Exercise: volume per atom and formation energy for a set of crystals that contain indium

Consider the following 9 crystals that contain indium. Their volume per atom and formation energy were calculated using the unnamed code at the PBE+D3(BJ) level, and the results are given in the table. The mean atomic mass column is obtained from the formula alone, not from the computed results. Calculations of this sort leave open whether all of these crystals can be made. Some of them exist only on paper.

| crystal | structure | volume per atom (Å³) | formation energy (eV/atom) | mean atomic mass (u) |
|---|---|---|---|---|
| In2SbBr | Cm | 32.9 | -0.24 | 107.8 |
| InCuI4 | P2/m | 32.4 | -0.60 | 114.3 |
| Ga3In3Te4Se2 | Cm | 31.0 | -0.34 | 101.8 |
| AlIn7Te2Se3S3 | P3m1 | 28.7 | -0.46 | 88.7 |
| In2SeS | P-3m1 | 27.9 | -0.53 | 85.2 |
| ScInSe3 | P3m1 | 27.3 | -0.92 | 79.3 |
| Al4In4Te2Se3S3 | P3m1 | 26.8 | -0.51 | 72.2 |
| GaInSe2 | P3m1 | 26.8 | -0.49 | 85.6 |
| GaInSe2 | R3m | 26.7 | -0.50 | 85.6 |

No crystal in the table exceeds the volume per atom of In2SbBr, which is 32.9 Å³, and none falls below that of GaInSe2 (R3m), which is 26.7 Å³. As a general tendency, where the volume per atom is larger, the mean atomic mass is higher too. Compare ScInSe3 with GaInSe2 (R3m). The volume per atom of ScInSe3 is larger (27.3 Å³ against 26.7 Å³), while its mean atomic mass is lower (79.3 u against 85.6 u).